**A table of mean nearest-neighbour distance, maximum zone-centre phonon frequency without LO shift and density for crystals that contain selenium**

The table below lists the mean nearest-neighbour distance, maximum zone-centre phonon frequency without LO shift and density of 10 crystals that contain selenium, all calculated with PET-OMat-S in UPET.

```json
[
  {"crystal": "Pb7Te6Se", "structure": "C2/m", "mean nearest-neighbour distance (Å)": 3.22, "max. phonon at Γ, no LO shift (cm⁻¹)": 112.1, "density (g/cm³)": 7.9},
  {"crystal": "HgPb5TeSe5", "structure": "P3m1", "mean nearest-neighbour distance (Å)": 3.00, "max. phonon at Γ, no LO shift (cm⁻¹)": 141.9, "density (g/cm³)": 6.6},
  {"crystal": "Cd3Hg3Te5Se", "structure": "P3m1", "mean nearest-neighbour distance (Å)": 2.83, "max. phonon at Γ, no LO shift (cm⁻¹)": 153.2, "density (g/cm³)": 6.4},
  {"crystal": "Ge4TeSe2S", "structure": "P4/mmm", "mean nearest-neighbour distance (Å)": 2.77, "max. phonon at Γ, no LO shift (cm⁻¹)": 178.6, "density (g/cm³)": 5.4},
  {"crystal": "Ge6Te2Se3S", "structure": "C2/m", "mean nearest-neighbour distance (Å)": 2.76, "max. phonon at Γ, no LO shift (cm⁻¹)": 182.4, "density (g/cm³)": 5.5},
  {"crystal": "ZrSnSe4", "structure": "P-4m2", "mean nearest-neighbour distance (Å)": 2.70, "max. phonon at Γ, no LO shift (cm⁻¹)": 218.0, "density (g/cm³)": 5.6},
  {"crystal": "NaLiBi2Se4", "structure": "P4mm", "mean nearest-neighbour distance (Å)": 2.74, "max. phonon at Γ, no LO shift (cm⁻¹)": 235.1, "density (g/cm³)": 5.9},
  {"crystal": "Na2Cd3Se4", "structure": "P-43m", "mean nearest-neighbour distance (Å)": 2.75, "max. phonon at Γ, no LO shift (cm⁻¹)": 249.4, "density (g/cm³)": 4.4},
  {"crystal": "BeCd5Te4Se2", "structure": "P3m1", "mean nearest-neighbour distance (Å)": 2.69, "max. phonon at Γ, no LO shift (cm⁻¹)": 443.2, "density (g/cm³)": 5.4},
  {"crystal": "SnSeSN2", "structure": "I-4m2", "mean nearest-neighbour distance (Å)": 2.13, "max. phonon at Γ, no LO shift (cm⁻¹)": 602.5, "density (g/cm³)": 5.4}
]
```

The density ranges from 4.4 g/cm³ for Na2Cd3Se4 up to 7.9 g/cm³ for Pb7Te6Se. Most of the time, the crystals whose maximum zone-centre phonon frequency without LO shift is higher are the ones whose density is lower.

NaLiBi2Se4 and Ge4TeSe2S depart from this pattern. The maximum zone-centre phonon frequency without LO shift is higher for NaLiBi2Se4 (235.1 cm⁻¹) than for Ge4TeSe2S (178.6 cm⁻¹), yet the density of NaLiBi2Se4, at 5.9 g/cm³, is higher than the 5.4 g/cm³ found for Ge4TeSe2S. We split the table into the 6 crystals that contain tellurium and the others. The mean density is 6.2 g/cm³ for the first group and 5.3 g/cm³ for the second.